## Crystals of space group P3m1 that contain arsenic: transverse speed of sound, elastic constant C33 and volume per atom

Below are transverse speed of sound, elastic constant C33 and volume per atom of 8 crystals of space group P3m1 that contain arsenic. All values were calculated with PET-OMat-S+D3(BJ) in UPET.

<table>
<tr><th>crystal</th><th>transverse speed of sound (km/s)</th><th>C33 (GPa)</th><th>volume per atom (Å³)</th></tr>
<tr><td>B2SbAs</td><td>4.11</td><td>303.8</td><td>15.77</td></tr>
<tr><td>Al3In3As5P</td><td>2.59</td><td>122.6</td><td>25.05</td></tr>
<tr><td>In2AsP</td><td>2.31</td><td>116.5</td><td>27.04</td></tr>
<tr><td>GaIn5As5P</td><td>2.26</td><td>109.0</td><td>27.15</td></tr>
<tr><td>Ga4In4Sb4AsP3</td><td>2.27</td><td>117.2</td><td>27.51</td></tr>
<tr><td>Ga4In2Sb3As3</td><td>2.26</td><td>105.4</td><td>27.73</td></tr>
<tr><td>AlInSbAs</td><td>2.27</td><td>111.8</td><td>28.58</td></tr>
<tr><td>Cd2AsI</td><td>1.28</td><td>37.3</td><td>33.24</td></tr>
</table>

Of all crystals here, Cd2AsI has the largest volume per atom and B2SbAs the smallest. Crystals with a higher transverse speed of sound mostly have a smaller volume per atom. The trend fails for AlInSbAs against GaIn5As5P. Transverse speed of sound: 2.27 km/s and 2.26 km/s. Volume per atom: 28.58 Å³ and 27.15 Å³. So AlInSbAs has the higher transverse speed of sound, yet its volume per atom is larger.